**Table of band gap and lattice parameter c for crystals of space group C2 that contain germanium**

For this exercise we computed the band gap and lattice parameter c of 11 crystals of space group C2 that contain germanium with LDA, using Quantum ESPRESSO 7.5, and collected the results in the following table.

```
crystal	band gap (eV)	c (Å)
Si11Ge	0.4	7.65
Si3Ge3N8	3.2	6.53
Si3GeO8	4.8	6.82
Hf2SiGe3N8	3.0	5.94
Hf3Ge3N8	1.6	6.62
HfTiSi3Ge	0.0	4.98
W2MoSi3Ge3	0.0	6.64
Si2GeO6	4.8	5.43
W2MoSiGe5	0.0	6.68
W2MoSi5Ge	0.0	6.59
Mg2Ge2SbAs2P	0.7	5.99
```

As for the lattice parameter c, the two ends of the range are marked by Si11Ge with 7.65 Å and by HfTiSi3Ge with 4.98 Å. For this set of crystals, the lattice parameter c neither rises nor falls in any recognisable way with the band gap.